The table lists the maximum zone-centre phonon frequency without LO shift, Poisson's ratio, Debye temperature and shear modulus of 8 crystals of space group Cc that contain oxygen. All values were calculated with MACE-MPA-0 in MACE. These results say nothing about whether each crystal can actually be made. Some are known only from calculations.

```
crystal   max. phonon at Γ, no LO shift (cm⁻¹)  Poisson's ratio  elastic Debye temperature (K)  shear modulus (GPa)
SiSnN2O                                  903.5             0.24                          434.4                44.12
NbSbO5                                   881.2             0.25                          496.0                68.01
YNbCd2O6                                 713.6             0.41                          200.1                11.80
Na4PbO3                                  504.3             0.29                          224.3                12.51
Ge2PNO                                   618.0             0.24                          357.9                31.24
TiSiN2O                                  814.8             0.32                          468.5                32.39
ZrSiN2O                                  833.5             0.35                          448.4                38.87
HfSiN2O                                  921.5             0.31                          415.1                52.16
```

Crystals with a higher maximum zone-centre phonon frequency without LO shift tend to have a higher shear modulus as well. Not every crystal fits. SiSnN2O has the higher maximum zone-centre phonon frequency without LO shift (903.5 cm⁻¹, against 881.2 cm⁻¹ for NbSbO5) but the lower shear modulus (44.12 GPa, against 68.01 GPa).